Listed below are 13 crystals that contain lead with their Young's modulus, Poisson's ratio and mean nearest-neighbour distance. All values were computed with MACE-MPA-0 using MACE.

```
crystal             structure  Young's modulus (GPa)  Poisson's ratio  mean nearest-neighbour distance (Å)
NbPbO3       cubic perovskite                    128             0.38                                2.229
BaZn3Pb2O6                 C2                     62             0.37                                2.108
Si5GePb2                   Cm                     43             0.36                                2.480
Si4Ge4SnPb3                Cm                     51             0.33                                2.500
CsPbBr3      cubic perovskite                     21             0.33                                3.255
CsPbBr2Cl              P4/mmm                     22             0.32                                3.180
MgMoPb2O6                C2/m                    142             0.32                                2.097
Sc2SnPbO6                 R-3                    144             0.31                                2.118
LiInPb2O6               P-31m                    137             0.31                                2.144
SnPbTeS                    Pm                     29             0.30                                2.871
CdPb3S4                 Pm-3m                     63             0.29                                2.954
TiPbSO2                P4/mmm                    153             0.27                                2.248
ZnPbCl6                   R-3                     29             0.24                                2.517
```

A larger mean nearest-neighbour distance generally goes with a lower Young's modulus. The trend does not hold for TiPbSO2 against BaZn3Pb2O6. Although TiPbSO2 has a larger mean nearest-neighbour distance, 2.248 Å compared with 2.108 Å, its Young's modulus of 153 GPa is higher than the 62 GPa of BaZn3Pb2O6. Another case concerns CdPb3S4 and Si5GePb2. The mean nearest-neighbour distance is larger for CdPb3S4 (2.954 Å versus 2.480 Å), and yet the Young's modulus of CdPb3S4 (63 GPa) is higher than that of Si5GePb2 (43 GPa). The mean nearest-neighbour distance hardly separates BaZn3Pb2O6 (2.108 Å) from LiInPb2O6 (2.144 Å). Their Young's moduli, 62 GPa and 137 GPa, differ distinctly. No crystal in the table exceeds the mean nearest-neighbour distance of CsPbBr3, which is 3.255 Å. None falls below that of MgMoPb2O6, which is 2.097 Å.